# Calculated density of states near the Fermi level, surface energy and mean nearest-neighbour distance of films with (010) faces

For 18 films with (010) faces, the density of states near the Fermi level, surface energy and mean nearest-neighbour distance were determined by calculation. The method was PBEsol and the code was SIESTA.

| crystal | crystal structure | film | DOS within 0.2 eV of the Fermi level (states/eV per atom) | surface energy (J/m²) | mean nearest-neighbour distance (Å) |
|---|---|---|---|---|---|
| Pd3Pt2(010) | Immm | 7.9 Å | 1.9 | 2.17 | 2.6961 |
| Ni2Pt(010) | P2_1/m | 6.7 Å | 1.7 | 2.81 | 2.4350 |
| MgCu2O3(010) | Pmmn | 4.7 Å | 1.0 | 1.69 | 2.0234 |
| TiSi(010) | Cmmm | 6.2 Å | 0.8 | 1.43 | 2.6241 |
| TaWMo(010) | Fmm2 | 9.2 Å | 0.7 | 3.27 | 2.7130 |
| Li2CuO2(010) | Immm | 3.7 Å | 0.7 | 0.83 | 1.9027 |
| Ca2Cu(010) | Pnma | 6.2 Å | 0.6 | 0.89 | 2.7679 |
| CoNiAs2(010) | Pnnm | 12.5 Å | 0.6 | 1.20 | 2.3241 |
| YPt(010) | Pnma | 9.0 Å | 0.6 | 1.69 | 2.8299 |
| InPb(010) | C2/m | 6.9 Å | 0.6 | 0.46 | 3.2440 |
| Al2CuAg2(010) | Immm | 3.9 Å | 0.5 | 1.46 | 2.6115 |
| In2Sn(010) | C2/m | 6.7 Å | 0.5 | 0.48 | 3.1424 |
| NiPtGe2(010) | Pmc2_1 | 18.2 Å | 0.4 | 2.01 | 2.4069 |
| Sr2CuO3(010) | Immm | 6.0 Å | 0.4 | 1.36 | 2.1149 |
| InCd3(010) | Immm | 8.3 Å | 0.3 | 0.46 | 2.9474 |
| Cu3Pt(010) | C2/m | 8.1 Å | 0.3 | 2.35 | 2.5110 |
| PtSi(010) | Pnma | 10.8 Å | 0.3 | 1.84 | 2.3913 |
| VGeO4(010) | Cmmm | 6.4 Å | 0.2 | 0.53 | 1.8268 |

Values of the mean nearest-neighbour distance range from 1.8268 Å for VGeO4(010) to 3.2440 Å for InPb(010). The mean nearest-neighbour distance and the surface energy do not appear to be related in any systematic way here.